Crystals that contain scandium: calculated minimum optical phonon frequency and basal-plane product of resistivity and mean free path

Using the unnamed code at the PBEsol level, the minimum optical phonon frequency and basal-plane product of resistivity and mean free path were computed for 6 crystals that contain scandium, and the table below reports them.

| crystal | min. optical phonon at Γ (cm⁻¹) | basal-plane product of resistivity and mean free path (×10⁻¹⁶ Ω m²) |
|---|---|---|
| Sc3AlCu2 (P4/mmm) | 99 | 11.942 |
| Sc2Ge (P6_3/mmc) | 119 | 18.967 |
| ScTiSi (P4/nmm) | 164 | 12.738 |
| ScTi5 (P-62m) | 139 | 15.990 |
| Sc2TeSe (R-3m) | 123 | 16.265 |
| Sc2GaC2 (I4/mmm) | 133 | 13.362 |

In this table, basal-plane product of resistivity and mean free path and minimum optical phonon frequency show no clear relation to each other. Looking at the minimum optical phonon frequency column, ScTiSi stands at the top with 164 cm⁻¹, whereas Sc3AlCu2, at 99 cm⁻¹, has the lowest minimum optical phonon frequency of the table.